The following table contains calculated values: the mean nearest-neighbour distance and net spin moment per atom of 10 crystals that contain barium, obtained with PBEsol in the unnamed code. The mean atomic mass is not a result of the calculations. It follows directly from the chemical formula.

```
crystal                 mean nearest-neighbour distance (Å)  mean atomic mass (u)  net moment per atom (μB)
BaMn2Bi2 (I4/mmm)                                    2.9259                133.03                     0.000
BaMn2Sb2 (I4/mmm)                                    2.8340                 98.15                     0.000
Ba2CoAg2Se2O2 (I4/mmm)                               2.4899                 82.14                     0.260
Ba2TaRuO6 (Fm-3m)                                    2.1653                 65.27                     0.099
Ba2Fe2H2Se2O (I4/mmm)                                2.4266                 62.48                     0.867
Ba2LaRuO6 (P-1)                                      2.1436                 61.06                     0.300
Ba2CuTeO6 (I4/mmm)                                   2.1311                 56.18                     0.088
Ba2SmCu3O7 (Pmmm)                                    2.0729                 55.97                     0.348
Ba2VCoO6 (Pmm2)                                      2.0204                 48.05                     0.298
Ba2GaFe3O8 (P3)                                      1.9820                 45.71                     1.071
```

As the mean atomic mass increases, the net spin moment per atom mostly decreases. Not every pair follows this pattern. For Ba2Fe2H2Se2O the mean atomic mass is 62.48 u and for Ba2VCoO6 it is 48.05 u, so Ba2Fe2H2Se2O has the higher mean atomic mass, yet the net spin moment per atom of Ba2Fe2H2Se2O, 0.867 μB, is larger than the 0.298 μB of Ba2VCoO6. A further exception is found when Ba2CoAg2Se2O2 is compared with Ba2CuTeO6: Ba2CoAg2Se2O2 has the higher mean atomic mass (82.14 u against 56.18 u), yet its net spin moment per atom is larger than that of Ba2CuTeO6 (0.260 μB against 0.088 μB).